Here 7 crystals of three elements are set side by side by their bulk modulus, density, elastic constant C13 and elastic constant C33. Every value was computed with PET-OMAD-S using UPET.

```json
[
  {"crystal": "HgCdTe2 (P6_3mc)", "bulk modulus (GPa)": 39, "density (g/cm³)": 6.8, "C13 (GPa)": 27.5, "C33 (GPa)": 61.5},
  {"crystal": "Ti3Nb2N5 (I4/mmm)", "bulk modulus (GPa)": 280, "density (g/cm³)": 6.8, "C13 (GPa)": 130.3, "C33 (GPa)": 544.0},
  {"crystal": "HgZnTe2 (P6_3mc)", "bulk modulus (GPa)": 44, "density (g/cm³)": 6.9, "C13 (GPa)": 30.4, "C33 (GPa)": 73.5},
  {"crystal": "InAgSn (P3m1)", "bulk modulus (GPa)": 59, "density (g/cm³)": 8.4, "C13 (GPa)": 56.4, "C33 (GPa)": 92.1},
  {"crystal": "GaIr2Bi (P-6m2)", "bulk modulus (GPa)": 148, "density (g/cm³)": 14.7, "C13 (GPa)": 117.2, "C33 (GPa)": 288.7},
  {"crystal": "MoTe3O12 (R-3)", "bulk modulus (GPa)": 103, "density (g/cm³)": 5.4, "C13 (GPa)": 74.3, "C33 (GPa)": 160.1},
  {"crystal": "BiAsO4 (I4_1/a)", "bulk modulus (GPa)": 132, "density (g/cm³)": 7.6, "C13 (GPa)": 92.1, "C33 (GPa)": 173.6}
]
```

No consistent relation between the elastic constant C33 and the density emerges from these values. The density spans a range from 5.4 g/cm³ for MoTe3O12 up to 14.7 g/cm³ for GaIr2Bi.